# Single layers: computed electron affinity and energy above the bulk

For 13 single layers, the electron affinity and energy above the bulk were calculated with vdW-DF-C09 using SIESTA 5.4.2, and the results are collected in the following table.

```
crystal,electron affinity (eV),energy above the bulk (J/m²)
ZrNCl,4.9,0.309
CrClO,5.0,0.319
TiBrN,5.5,0.364
ZrHf2Se6,5.1,0.424
GeBi2Te4,4.2,0.443
Bi2Te3,4.3,0.448
MoTe2,3.9,0.455
BiSbTe3,4.3,0.463
ZrHf2S6,5.3,0.466
PtSe2,4.5,0.492
BN,1.5,0.610
SnO,2.3,0.621
Na2SnH6O6,2.1,0.669
```

In most cases, a crystal with a higher energy above the bulk has a smaller electron affinity. For ZrHf2S6 and GeBi2Te4 the tendency does not hold. With 0.466 J/m², the energy above the bulk of ZrHf2S6 is higher than the 0.443 J/m² of GeBi2Te4, yet its electron affinity, 5.3 eV, is larger than 4.2 eV. Among these crystals, the highest energy above the bulk belongs to Na2SnH6O6 (0.669 J/m²) and the lowest energy above the bulk to ZrNCl (0.309 J/m²).